The table below gives the volume per atom, band gap and formation energy of 10 crystals that contain sulfur, all calculated with PBE+D3(BJ) in CP2K.

```json
[
  {"crystal": "K8SeS3 (Pm-3m)", "volume per atom (Å³)": 33.824, "band gap (eV)": 2.36, "formation energy (eV/atom)": -1.1631},
  {"crystal": "Bi3Te2S (P-3m1)", "volume per atom (Å³)": 31.547, "band gap (eV)": 0.00, "formation energy (eV/atom)": -0.2413},
  {"crystal": "Cd3Te2S (P31m)", "volume per atom (Å³)": 31.448, "band gap (eV)": 0.34, "formation energy (eV/atom)": -0.5327},
  {"crystal": "In6TeSe3S2 (Cm)", "volume per atom (Å³)": 29.563, "band gap (eV)": 0.44, "formation energy (eV/atom)": -0.5034},
  {"crystal": "GeSnSe2S2 (C2)", "volume per atom (Å³)": 26.615, "band gap (eV)": 1.35, "formation energy (eV/atom)": -0.3104},
  {"crystal": "Bi5SbS6 (P3m1)", "volume per atom (Å³)": 26.489, "band gap (eV)": 0.00, "formation energy (eV/atom)": -0.3645},
  {"crystal": "NaBiS2 (I4_1/amd)", "volume per atom (Å³)": 23.141, "band gap (eV)": 0.74, "formation energy (eV/atom)": -0.8753},
  {"crystal": "Li3PSe3S (Cm)", "volume per atom (Å³)": 20.991, "band gap (eV)": 1.90, "formation energy (eV/atom)": -0.8162},
  {"crystal": "Cu2SeS (P3m1)", "volume per atom (Å³)": 17.843, "band gap (eV)": 0.00, "formation energy (eV/atom)": -0.1300},
  {"crystal": "ZnS (NiAs type)", "volume per atom (Å³)": 16.262, "band gap (eV)": 0.40, "formation energy (eV/atom)": -0.6348}
]
```

Of the crystals listed, Cu2SeS has the highest formation energy, at -0.1300 eV/atom, and K8SeS3 the lowest, at -1.1631 eV/atom. Crystals with a larger band gap tend to have a lower formation energy, although the relation is not strict. The tendency does not hold for GeSnSe2S2 and Cd3Te2S. With a band gap of 1.35 eV, GeSnSe2S2 exceeds Cd3Te2S (0.34 eV), while its formation energy of -0.3104 eV/atom is higher than the -0.5327 eV/atom of Cd3Te2S. Band gaps calculated with PBE+D3(BJ) are usually smaller than measured ones.